**The mean nearest-neighbour distance, density and Fermi velocity of crystals of two elements**

The values in the table below are the mean nearest-neighbour distance, density and Fermi velocity of 10 crystals of two elements, calculated with vdW-DF using SIESTA.

| crystal | structure | mean nearest-neighbour distance (Å) | density (g/cm³) | mean Fermi velocity (×10⁵ m/s) |
|---|---|---|---|---|
| FeSe | rock salt | 2.67 | 5.862 | 1.41 |
| FeS | rock salt | 2.50 | 4.676 | 2.37 |
| TaCo3 | Cu3Au type | 2.60 | 11.944 | 2.40 |
| TaAl3 | I4/mmm | 2.75 | 6.641 | 3.31 |
| CaSi2 | R-3m | 2.68 | 2.287 | 3.94 |
| IrRu | P-3m1 | 2.69 | 16.565 | 4.80 |
| IrMo | Pmma | 2.75 | 15.518 | 5.42 |
| SrMg3 | Fm-3m | 3.35 | 2.298 | 5.49 |
| YMg3 | Fm-3m | 3.19 | 2.696 | 6.22 |
| AgAu | R-3m | 2.98 | 13.469 | 13.61 |

The Fermi velocity and the mean nearest-neighbour distance broadly go together here, so that a higher Fermi velocity usually comes with a larger mean nearest-neighbour distance. AgAu and SrMg3 go against the trend. With a Fermi velocity of 13.61 ×10⁵ m/s, AgAu lies above SrMg3 at 5.49 ×10⁵ m/s, while its mean nearest-neighbour distance is smaller, at 2.98 Å against 3.35 Å. The highest Fermi velocity belongs to AgAu and the lowest Fermi velocity belongs to FeSe, with values of 13.61 ×10⁵ m/s and 1.41 ×10⁵ m/s.